For 8 films with (11-20) faces, the table gives the electron affinity and minimum direct gap as calculated in VASP 6.6.1 at the LAK level. The geometries used here come from earlier relaxations with PBE.

| crystal | crystal structure | film | electron affinity (eV) | minimum direct gap (eV) |
|---|---|---|---|---|
| BP(11-20) | wurtzite | 14.4 Å | 4.353 | 1.70 |
| In2PN(11-20) | P3m1 | 3.9 Å | 3.707 | 1.97 |
| InN(11-20) | wurtzite | 9.0 Å | 4.909 | 0.69 |
| B2PN(11-20) | R3m | 8.7 Å | 4.288 | 1.56 |
| Mg4CdSe5(11-20) | R3m | 4.3 Å | 3.307 | 3.29 |
| Al2SbP(11-20) | R3m | 4.1 Å | 3.501 | 2.29 |
| NaBiTeSe(11-20) | R3m | 8.7 Å | 3.394 | 1.81 |
| Cd2TeSe(11-20) | P3m1 | 11.3 Å | 3.984 | 1.73 |

The minimum direct gap ranges from 0.69 eV for InN(11-20) to 3.29 eV for Mg4CdSe5(11-20). The electron affinity and the minimum direct gap tend to move in opposite directions: a larger electron affinity usually comes with a smaller minimum direct gap. BP(11-20) and B2PN(11-20) go against this tendency. BP(11-20) has the larger electron affinity (4.353 eV against 4.288 eV), yet its minimum direct gap is larger: 1.70 eV against 1.56 eV. For the 3 entries that contain nitrogen, the mean minimum direct gap comes to 1.41 eV. The other entries average 2.16 eV.